Below are the calculated maximum gap near the Fermi level, change in volume per atom and distance to the site's neighbours of 13 point defects in crystals that contain sulfur. All values were obtained with r2SCAN in VASP.

```
crystal	crystal structure	defect	max. gap near the Fermi level (eV)	change in volume (%)	mean distance to neighbours (Å)
SnPb4S5	Immm	25% Li	0.4	-8.023	2.833
BaS	rock salt	12.5% La	2.3	-3.962	3.016
Cd3SeS2	Cmc2_1	16.7% Al	1.5	-1.107	2.351
K2Sb4S7	C2/c	Pb-doped, cell of 26 atoms	1.6	0.131	2.856
AgGaS2	I-42d	25% Zn	1.1	0.286	2.360
BeS	zinc blende	Si-doped, cell of 54 atoms	1.5	0.819	2.254
ZnGaPS	R3m	As-doped, cell of 28 atoms	2.1	0.860	2.386
Zn3CdHg2S6	P3m1	Ga-doped, cell of 36 atoms	0.4	1.447	2.363
TlBS3	P2_1/c	25% Si	0.7	1.517	3.172
Mg3SeS2	P3m1	Br-doped, cell of 24 atoms	2.9	2.643	2.871
Zn3Se2S	P3m1	Cl-doped, cell of 24 atoms	1.7	2.966	2.585
BaYCuS3	Cmcm	Pb-doped, cell of 36 atoms	1.3	3.291	2.714
In2S3	R-3c	I-doped, cell of 30 atoms	0.7	4.634	3.152
```

- Cd3SeS2 with 16.7% Al and Ga-doped Zn3CdHg2S6 have nearly the same distance to the site's neighbours (2.351 Å and 2.363 Å), but their maximum gap near the Fermi level differs clearly: 1.5 eV against 0.4 eV.
- Sorting by the distance to the site's neighbours does not bring the maximum gap near the Fermi level into any recognizable order.
- For the 3 crystals that contain selenium, the mean maximum gap near the Fermi level is 2.0 eV. For the remaining crystals it is 1.2 eV.